## Point defects in crystals that contain hafnium and their defect formation energy and maximum shift of a host atom

The table below holds 10 point defects in crystals that contain hafnium. Its columns give the defect formation energy and maximum shift of a host atom. The values come from calculations with PET-OMAD-S in UPET.

| crystal | crystal structure | defect | defect formation energy (eV) | max. shift of a host atom (Å) |
|---|---|---|---|---|
| ZrHf3Ti2N6 | C2/m | Ti-on-Hf antisite (site 1 of 2), cell of 24 atoms | 0.071 | 0.0 |
| ZrHf | WC type | Zr vacancy, cell of 35 atoms | 2.145 | 0.0 |
| HfTiN2 | P4/mmm | N vacancy (next to 4 Hf and 2 Ti), cell of 31 atoms | 3.458 | 0.0 |
| ZrHfNbN3 | I4mm | Nb-on-Hf antisite, cell of 30 atoms | 1.576 | 0.1 |
| HfH2 | I4/mmm | H vacancy, cell of 47 atoms | 0.862 | 0.1 |
| Hf5Al2C3 | R-3m | C-on-Al antisite, cell of 30 atoms | 2.764 | 0.1 |
| ZrHfBe10 | P6/mmm | Hf-on-Be antisite (site 2 of 3), cell of 36 atoms | 3.975 | 0.2 |
| HfSiS | P4/nmm | Si interstitial, cell of 25 atoms | 4.694 | 0.3 |
| Hf3Ge2 | P4/mbm | Hf interstitial, cell of 41 atoms | 6.185 | 0.7 |
| HfN | rock salt | B interstitial, cell of 55 atoms | 3.900 | 1.5 |

The highest defect formation energy in the table is that of the Hf interstitial in Hf3Ge2. The lowest is that of the Ti-on-Hf antisite in ZrHf3Ti2N6. A larger maximum shift of a host atom usually means a higher defect formation energy in this table. The link is a tendency, not an exact one. The Nb-on-Hf antisite in ZrHfNbN3 and the N vacancy in HfTiN2 do not fit the tendency. The Nb-on-Hf antisite in ZrHfNbN3 has a larger maximum shift of a host atom (0.1 Å, against 0.0 Å for the N vacancy in HfTiN2). Its defect formation energy is lower all the same (1.576 eV, against 3.458 eV). Likewise, compare the H vacancy in HfH2 with the Zr vacancy in ZrHf. The maximum shift of a host atom of the H vacancy in HfH2 is 0.1 Å, and that of the Zr vacancy in ZrHf is 0.0 Å. The larger maximum shift of a host atom belongs to the H vacancy in HfH2. The defect formation energy of the H vacancy in HfH2 is nevertheless lower, with 0.862 eV against 2.145 eV. The 4 crystals that contain zirconium have a mean defect formation energy of 1.942 eV. The others have a mean of 3.644 eV.